We ran MACE-MPA-0 calculations in MACE for 12 crystals of four elements. The table shows the resulting density and minimum optical phonon frequency.

```
crystal	structure	density (g/cm³)	min. optical phonon at Γ (cm⁻¹)
BaTiCuO4	I4mm	5.7	-284
TiRuBi2O6	C2/m	8.5	-214
Mg2Co3Ni3C2	P4mm	6.5	95
BaAl2PbO6	R32	7.0	-135
Zr2TaGeO8	P-4m2	7.0	-108
AlGa3Cu4O8	P-3m1	5.8	32
SrTi2PbO6	P4mm	6.3	-78
La2ScAlO6	I4/m	6.1	-121
ZrHfV2Si4	Pmm2	6.4	64
Ge4SnTe2Se3	I4mm	5.7	-79
AlGa2Sb2As	Imm2	4.9	55
SrZr3Pb2O9	Amm2	6.7	-54
```

Sorting by minimum optical phonon frequency does not bring any clear order into the density. TiRuBi2O6 has the highest density here (8.5 g/cm³). AlGa2Sb2As has the lowest (4.9 g/cm³).

In this table, imaginary phonon frequencies are listed as negative numbers. Any such entry shows that the structure is unstable as given.